## Maximum shift of a host atom and outward shift of the neighbours of point defects in crystals that contain cadmium

The following maximum shift of a host atom and outward shift of the neighbours values were obtained from VASP 6.6.1 calculations with PBE. The set comprised 18 point defects in crystals that contain cadmium.

```
crystal,crystal structure,defect,max. shift of a host atom (Å),mean outward shift of neighbours (Å)
CdHg2Te3,C2,"Hg-on-Cd antisite, −1.2% biaxial strain in the (001) plane, cell of 24 atoms",0.07,0.007
ZnAl4CdO8,F-43m,"Al vacancy, cell of 27 atoms",0.30,0.233
Mg2Cd3O5,C2/m,"O vacancy (next to 2 Cd and 4 Mg), cell of 29 atoms",0.72,-0.089
Li4Cd2SnPb,R-3m,"Li vacancy (14-fold site), cell of 31 atoms",0.24,-0.054
ZnCd2HgTe4,I-4,"Te-on-Hg antisite, cell of 40 atoms",0.32,0.168
Mg2Zn2CdO5,R3m,"O vacancy (next to 1 Mg and 3 Zn), cell of 29 atoms",0.12,-0.082
MgGa4CdO8,F-43m,"Cd-on-Ga antisite, cell of 28 atoms",0.24,0.189
ZnCd3Se2S2,P3m1,"Zn-on-Cd antisite (next to 1 S and 3 Se), cell of 32 atoms",0.19,-0.149
AlInCdO4,Imma,"Cd-on-In antisite, cell of 28 atoms",0.09,0.071
CdZnS2,P3m1,"Cd vacancy, cell of 35 atoms",0.22,-0.158
Zn4CdSeS4,R3m,"Cd-on-Zn antisite (site 3 of 4), cell of 30 atoms",0.15,0.152
MgCdTe2,R3m,"Mg-on-Cd antisite, cell of 28 atoms",0.05,-0.044
Mg3Cd,P6_3/mmc,"Cd vacancy, cell of 23 atoms",0.02,-0.016
CdSiH6,R-3,"Si vacancy, cell of 31 atoms",0.28,0.265
Mg2Cd3Te5,R3m,"Te vacancy (site 3 of 5), cell of 29 atoms",0.55,-0.246
ZnCd2TeSeS,Pmm2,"Zn vacancy (next to 2 S and 2 Te), cell of 23 atoms",0.20,-0.081
CdHgSeS,Pmm2,"Se-on-Hg antisite, cell of 32 atoms",0.58,-0.031
CdS,wurtzite,"Cd vacancy, cell of 35 atoms",0.08,-0.034
```

The outward shift of the neighbours was largest for the Si vacancy in CdSiH6 (0.265 Å) and smallest for the Te vacancy in Mg2Cd3Te5 (−0.246 Å). Across these crystals, the maximum shift of a host atom gave no useful indication of the outward shift of the neighbours.